Calculations with evGW0@r2SCAN in VASP 6.6.1 provided the minimum direct gaps of 8 crystals that contain tin, which are presented in the following table. All structures were first relaxed using HSE06, and the present calculations were performed on these relaxed structures. It should be added that the mean atomic mass follows from the formula alone and is not an outcome of the calculations.

| crystal | structure | mean atomic mass (u) | minimum direct gap (eV) |
|---|---|---|---|
| ZnSnAs2 | I-42d | 83 | 0.7 |
| SiSn | P6_3mc | 73 | 1.0 |
| BaSrSnO4 | Cmc2_1 | 58 | 5.0 |
| Cu2ZnSnS4 | I-4 | 55 | 1.0 |
| SrSnO3 | Pnma | 51 | 4.2 |
| ZrGe2SnO6 | P4/mmm | 45 | 2.2 |
| Zn2GeSnO6 | R3 | 42 | 4.4 |
| TiZn2SnO6 | R3 | 39 | 5.1 |

- Among the crystals in the table, TiZn2SnO6 has the largest minimum direct gap, at 5.1 eV, and ZnSnAs2 has the smallest minimum direct gap, at 0.7 eV.
- The data suggest an inverse tendency: where the mean atomic mass is higher, the minimum direct gap is usually smaller.
- One departure from the trend concerns BaSrSnO4 and ZrGe2SnO6. With 58 u against 45 u, BaSrSnO4 has the higher mean atomic mass, but its minimum direct gap (5.0 eV) is larger than that of ZrGe2SnO6 (2.2 eV).
- Of the crystals in the table, 5 contain oxygen. Their minimum direct gap averages 4.2 eV, against 0.9 eV for the others.